# Crystals that contain bismuth compared by minimum direct gaps

Using GPAW 26.7.0 and the RPBE+D3 method, we computed the minimum direct gaps for 8 crystals that contain bismuth, and the table gathers them in one place. The atomic positions and cell shapes come from an earlier relaxation with PBE+D3(BJ), a different method from the one used for the values themselves. Unlike the other columns, the mean atomic mass requires no calculation of the crystal. The formula alone fixes it.

```
crystal            minimum direct gap (eV)  mean atomic mass (u)
BiIO (P4/nmm)                          1.9                117.29
BiClO (P4/nmm)                         2.9                 86.81
BiBrO (P4/nmm)                         2.3                101.63
BiSbS3 (Pnma)                          1.2                 85.38
Bi2Te3 (R-3m)                          0.4                160.15
Bi2Sb2Te3Se3 (Cm)                      0.2                128.12
BiSbI3Cl3 (P3)                         2.3                102.22
BiSbTe3 (R3m)                          0.2                142.71
```

The minimum direct gap and the mean atomic mass are broadly linked in an inverse way, in that crystals with a larger minimum direct gap mostly show a lower mean atomic mass. Compare BiSbI3Cl3 and BiSbS3: the minimum direct gap is larger for BiSbI3Cl3 (2.3 eV, against 1.2 eV), while the mean atomic mass is higher (102.22 u, against 85.38 u). On average, the minimum direct gap is 0.3 eV for the 3 crystals that contain tellurium and 2.1 eV for the remaining ones.